# Computed longitudinal speed of sound and estimated Vickers hardness for crystals that contain gallium

In the unnamed code, with r2SCAN, the longitudinal speed of sound and estimated Vickers hardness were calculated for 14 crystals that contain gallium, and the table reports the results.

| crystal | longitudinal speed of sound (km/s) | estimated Vickers hardness (GPa) |
|---|---|---|
| GaIn3Sb4 (P-43m) | 3.628 | 3.5 |
| GaIn2Sb3 (Imm2) | 3.784 | 3.8 |
| GaIn2SbAs2 (P3m1) | 4.118 | 4.4 |
| GaInSbP (R3m) | 4.540 | 5.2 |
| GaSb (zinc blende) | 4.252 | 5.2 |
| Al2GaInB2Sb6 (C2) | 4.592 | 5.5 |
| AlGa2In3As3P3 (P31m) | 5.023 | 5.7 |
| GaInP2 (Cm) | 5.499 | 6.6 |
| Al5Ga3As4P4 (Cm) | 6.145 | 7.0 |
| Al3Ga2InP6 (P31m) | 6.664 | 7.4 |
| AlGa2In3N6 (P31m) | 6.537 | 11.6 |
| Al3GaIn2N6 (P31m) | 7.622 | 14.2 |
| Al3Ga2InN6 (P31m) | 8.181 | 16.3 |
| GaAlN2 (P3m1) | 8.798 | 18.5 |

Of all entries, GaAlN2 shows the highest longitudinal speed of sound and GaIn3Sb4 the lowest, with 8.798 km/s and 3.628 km/s respectively. Where the longitudinal speed of sound is higher, the estimated Vickers hardness is usually higher too. The tendency does not hold for Al3Ga2InP6 and AlGa2In3N6. Of the two, Al3Ga2InP6 has the higher longitudinal speed of sound (6.664 km/s against 6.537 km/s), while its estimated Vickers hardness is lower: 7.4 GPa against 11.6 GPa. On average, the longitudinal speed of sound is 7.784 km/s for the 4 crystals that contain nitrogen and 4.824 km/s for the rest.